Computed transverse speed of sound, elastic constant C12 and elastic constant C13 for crystals that contain ruthenium

Below are the calculated transverse speed of sound, elastic constant C12 and elastic constant C13 of 11 crystals that contain ruthenium. All values come from PET-OMat-S calculations in UPET 0.3.1.

| crystal | structure | transverse speed of sound (km/s) | C12 (GPa) | C13 (GPa) |
|---|---|---|---|---|
| Al5Cu5Ru2 | R3 | 2.5 | 123.19 | 86.91 |
| AlCuIrRu | P4mm | 2.6 | 143.99 | 182.37 |
| Ru4SiGe3 | R3 | 2.8 | 122.61 | 102.07 |
| NbAlRhRu | P4mm | 2.8 | 152.43 | 180.79 |
| VRuN2 | P4/mmm | 3.0 | 284.89 | 208.47 |
| Al3PtRhRu | P4mm | 3.1 | 159.57 | 120.81 |
| CoCuRu2 | P-6m2 | 3.2 | 147.26 | 115.74 |
| Co2Ni2Ru | R-3m | 3.3 | 134.57 | 89.28 |
| ZrCoRuSi2 | I-4m2 | 3.6 | 130.99 | 118.34 |
| RuMo3Si4 | P-6m2 | 3.6 | 127.61 | 188.88 |
| Al4Co2CuRu | I4/mmm | 3.7 | 82.21 | 136.94 |

Within this set, knowing the transverse speed of sound of a crystal says little about its elastic constant C12. The mean transverse speed of sound is 3.5 km/s for the 4 crystals that contain cobalt and 2.9 km/s for all others. Among these crystals, the transverse speed of sound is highest for Al4Co2CuRu, at 3.7 km/s, and lowest for Al5Cu5Ru2, at 2.5 km/s.